In this section we compare 9 point defects in crystals that contain antimony. With PBEsol in the unnamed code, we calculate their outward shift of the neighbours and maximum shift of a host atom, which the table lists.

```
crystal         crystal structure                                                                        defect  mean outward shift of neighbours (Å)  max. shift of a host atom (Å)
PtSbAs                      P2_13                                           Sb-on-As antisite, cell of 48 atoms                                  0.09                          0.121
SrZnSbF                    P4/nmm                                           Zn-on-Sb antisite, cell of 32 atoms                                 -0.11                          0.139
Ga2SbAs                     P-4m2  Ga-on-Sb antisite, +2.4% biaxial strain in the (001) plane, cell of 32 atoms                                 -0.17                          0.170
AlSb                  zinc blende                                                  Sb vacancy, cell of 53 atoms                                 -0.29                          0.293
In5Sb2P3                      R3m                              P-on-In antisite (site 5 of 5), cell of 30 atoms                                 -0.14                          0.325
GaInSb2                        Cm                                   In vacancy (10-fold site), cell of 31 atoms                                 -0.11                          0.368
Sr3Zn4Sb4                    Immm                                                  Zn vacancy, cell of 32 atoms                                  0.02                          0.485
Al3Ga4InSb6As2                 Pm                          Al vacancy (next to 2 As and 2 Sb), cell of 31 atoms                                 -0.29                          0.577
GeSb2Te4                        –                                    Te-on-Ge antisite, sheet, cell of 28 atoms                                  0.45                          0.971
```

We find no clear connection between the maximum shift of a host atom and the outward shift of the neighbours of these crystals.